Crystals of space group Cm: calculated Poisson's ratio and Young's modulus

For 14 crystals of space group Cm, we calculated the Poisson's ratio and Young's modulus with PET-OMAD-S, using UPET, and collect the results in the following table.

```
crystal,Poisson's ratio,Young's modulus (GPa)
ZrHfV4,0.48,18
In3SbTe5Se,0.37,28
Cd2SeS,0.37,42
ZnCd4Se4S,0.36,47
Mg6BiSb3,0.32,47
In4SbAs2P,0.30,61
Zn3CdTeSe2S,0.32,61
Si2Ge4SnPb,0.28,74
Al3In3As5P,0.29,77
HfVSiGe,0.36,117
TaAgW3,0.36,205
Si2C,0.25,217
TaNbP2,0.27,256
SiGe3Sn2N8,0.23,347
```

In most cases, a higher Young's modulus goes together with a lower Poisson's ratio. The trend does not hold for TaAgW3 and In4SbAs2P. Although TaAgW3 has the higher Young's modulus of the two (205 GPa against 61 GPa), its Poisson's ratio is higher than that of In4SbAs2P (0.36 against 0.30). The highest Young's modulus in the table belongs to SiGe3Sn2N8, with 347 GPa, and the lowest Young's modulus to ZrHfV4, with 18 GPa.